Calculations with PBE in CP2K gave the density of states near the Fermi level, degree of spin polarisation near the Fermi level and maximum atomic spin moment of 20 crystals that contain vanadium. These values are collected in the table. Relaxation of the structures was done first, with PBEsol.

| crystal | structure | DOS within 0.2 eV of the Fermi level (states/eV per atom) | degree of spin polarisation (%) | max. spin moment of an atom (μB) |
|---|---|---|---|---|
| TiVFe2 | P4/mmm | 0.868 | 61.9 | 0.79 |
| V2NiPtSi2 | R3m | 0.866 | 95.2 | 1.50 |
| VGa3 | Pm-3n | 0.838 | 32.2 | 2.60 |
| VSe | NiAs type | 0.760 | 46.8 | 2.33 |
| KVTl2F6 | Fm-3m | 0.747 | 100.0 | 2.05 |
| VPtSi | half-Heusler | 0.716 | 98.9 | 1.19 |
| BaVS3 | P6_3/mmc | 0.699 | 81.2 | 0.98 |
| VMoSi | half-Heusler | 0.682 | 1.0 | 1.51 |
| TaVSe5 | I4mm | 0.580 | 24.1 | 0.88 |
| VGe3 | Pm-3n | 0.553 | 29.3 | 1.99 |
| VSi3 | Pm-3n | 0.522 | 62.0 | 1.42 |
| VAlO3 | R32 | 0.508 | 100.0 | 2.14 |
| VAlO3 | R-3 | 0.470 | 100.0 | 2.11 |
| HfVO4 | R-3m | 0.465 | 100.0 | 1.24 |
| V3Se4 | C2/m | 0.464 | 19.8 | 2.24 |
| ZrTi2VN4 | P2/m | 0.398 | 4.3 | 1.33 |
| Ba2VSiS6 | P-3m1 | 0.363 | 97.7 | 1.23 |
| VWO5 | Amm2 | 0.309 | 75.4 | 0.92 |
| VSbO4 | I-4m2 | 0.309 | 68.9 | 1.92 |
| Sr2VFeO6 | P4/mmm | 0.249 | 34.1 | 3.36 |

The density of states near the Fermi level ranges from 0.249 states/eV per atom for Sr2VFeO6 to 0.868 states/eV per atom for TiVFe2. The table shows no clear relation between the density of states near the Fermi level and the maximum atomic spin moment.

These calculations do not tell whether each crystal can be made. Some of them are only hypothetical.